### Maximum atomic spin moment and gap between filled and empty levels of point defects in crystals that contain nitrogen

The table lists maximum atomic spin moment and gap between filled and empty levels for 13 point defects in crystals that contain nitrogen. All values were calculated with mBJ in VASP. Prior to these calculations, all structures had been relaxed with PBE.

```
crystal    crystal structure                                      defect  max. spin moment of an atom (μB)  gap between filled and empty levels (eV)
AlN                 wurtzite                  Si-doped, cell of 36 atoms                              0.25                                     0.000
AlB2N3                  Imm2                   C-doped, cell of 30 atoms                              0.41                                     2.259
Y2ScInN4                Pmmm                  Si-doped, cell of 32 atoms                              0.26                                     0.690
Si3N4                 P6_3/m   N vacancy (site 1 of 2), cell of 27 atoms                              0.11                                     0.000
NaNO3                   R-3c                  Hg-doped, cell of 40 atoms                              0.58                                     2.107
GaN                 wurtzite                  Si-doped, cell of 36 atoms                              0.22                                     0.000
LiSi2N3               Cmc2_1                  Sb-doped, cell of 36 atoms                              0.29                                     1.206
BN               zinc blende                                    12.5% Zn                              0.20                                     0.000
Na3BN2                P2_1/c            B interstitial, cell of 25 atoms                              0.18                                     2.029
Al2PN                   P3m1  Al vacancy (4-fold site), cell of 35 atoms                              0.12                                     0.000
Si2GeN4                   Cc                   V-doped, cell of 28 atoms                              0.88                                     1.440
Mg2SiSnN4                I-4  Mg vacancy (site 2 of 2), cell of 31 atoms                              0.39                                     0.556
Si2PbN4                I-42d                  Sb-doped, cell of 28 atoms                              0.15                                     0.000
```

Where the gap between filled and empty levels is larger, the maximum atomic spin moment is usually larger as well. Against this trend, the maximum atomic spin moment of the B interstitial in Na3BN2 (0.18 μB) is smaller than that of the Mg vacancy in Mg2SiSnN4 (0.39 μB), even though the gap between filled and empty levels of the B interstitial in Na3BN2 (2.029 eV) is larger than that of the Mg vacancy in Mg2SiSnN4 (0.556 eV). Another exception is given by C-doped AlB2N3 and V-doped Si2GeN4. The gap between filled and empty levels of C-doped AlB2N3 is larger, at 2.259 eV against 1.440 eV, but its maximum atomic spin moment of 0.41 μB is smaller than that of V-doped Si2GeN4, which is 0.88 μB. At 0.88 μB, the maximum atomic spin moment of V-doped Si2GeN4 is the largest in the table. The smallest is that of the N vacancy in Si3N4, at 0.11 μB.